# Change in volume per atom and distance to the site's neighbours of point defects in crystals that contain phosphorus

Below are 8 point defects in crystals that contain phosphorus. For each one the change in volume per atom and distance to the site's neighbours were calculated with GFN1-xTB, using tblite 0.8.0.

```
crystal	crystal structure	defect	change in volume (%)	mean distance to neighbours (Å)
AlGa3As3P	Amm2	8.33% Cd	1.119	2.668
AlGa2As2P	Pm	Te-doped, cell of 24 atoms	4.552	2.703
GaAlP2	R3m	14.3% Ge	0.982	2.517
In4As3P	R3m	S-doped, cell of 32 atoms	0.396	2.606
Al2InP3	P3m1	Sn-doped, −2.4% biaxial strain in the (0001) plane, cell of 24 atoms	0.319	2.554
Al4AsP3	Pm	Se-doped, cell of 32 atoms	2.578	2.518
Al2AsP	Pm	8.33% S	1.230	2.411
AlGaIn2P4	P-4m2	12.5% Sn	-0.160	2.572
```

Of all the crystals, Te-doped AlGa2As2P has the largest distance to the site's neighbours. It is 2.703 Å. At the other end stands Al2AsP with 8.33% S, with 2.411 Å. Sort the crystals by distance to the site's neighbours. The change in volume per atom then rises and falls without a clear trend. On average, the distance to the site's neighbours is 2.615 Å for the crystals that contain gallium, of which there are 4. It is 2.522 Å for the rest.